### Computed electron affinity and minimum direct gap of films with (100) faces

For 20 films with (100) faces, I calculated the electron affinity and minimum direct gap with PW91, using SIESTA. The values are collected below. The crystal structures had been relaxed with PBEsol before these calculations.

\begin{tabular}{lrrrr}
\hline
crystal & crystal structure & film & electron affinity (eV) & minimum direct gap (eV) \\
\hline
ZrO2(100) & P4\_2/nmc & 10.8 Å & 2.30 & 3.4 \\
LaTaSi2O8(100) & I-4m2 & 10.3 Å & 3.92 & 3.1 \\
Mg4CdS5(100) & I-4m2 & 8.1 Å & 3.19 & 2.9 \\
MgZnO2(100) & Pmn2\_1 & 9.8 Å & 3.42 & 2.3 \\
Li3PS4(100) & I-42m & 8.3 Å & 3.41 & 2.1 \\
Al2GaAs3(100) & Imm2 & 4.0 Å & 3.54 & 2.0 \\
CsRbSe(100) & P4/nmm & 11.5 Å & 0.84 & 1.9 \\
SiGe(100) & I-4m2 & 5.9 Å, H-capped & 3.22 & 1.5 \\
MgGeN2(100) & Pna2\_1 & 8.3 Å & 3.26 & 1.4 \\
GaIn4Sb5(100) & Imm2 & 4.6 Å & 3.55 & 1.3 \\
YSc2InN4(100) & I-4m2 & 4.6 Å & 2.28 & 1.1 \\
AlIn2N3(100) & Cmc2\_1 & 15.3 Å & 4.15 & 1.0 \\
Sc3Ga2N5(100) & C2/m & 18.0 Å & 3.18 & 1.0 \\
Si3GeSn2(100) & I-4m2 & 8.3 Å, H-capped & 3.54 & 1.0 \\
In3SbAs2(100) & I-4m2 & 6.6 Å & 4.38 & 0.8 \\
In2O3(100) & C2/m & 17.4 Å & 5.63 & 0.8 \\
Al3Ga2Sb5(100) & C2 & 9.7 Å & 3.95 & 0.5 \\
VZn2BAs4(100) & I-4 & 5.3 Å & 4.46 & 0.4 \\
AlGa2P2N(100) & Imm2 & 5.4 Å & 4.70 & 0.4 \\
Ga3SbAs2(100) & C2 & 6.2 Å & 4.60 & 0.3 \\
\hline
\end{tabular}

CsRbSe(100) shows the smallest electron affinity (0.84 eV), and In2O3(100) the largest (5.63 eV). There is a general tendency for the electron affinity to be smaller in crystals whose minimum direct gap is larger, with some departures. An exception is LaTaSi2O8(100): its minimum direct gap (3.1 eV) is larger than that of YSc2InN4(100) (1.1 eV), yet its electron affinity (3.92 eV) is larger than that of YSc2InN4(100) (2.28 eV). A comparison of Al2GaAs3(100) with Sc3Ga2N5(100) also runs against the trend. With 2.0 eV against 1.0 eV, Al2GaAs3(100) has the larger minimum direct gap, but its electron affinity of 3.54 eV is larger than that of Sc3Ga2N5(100), which is 3.18 eV.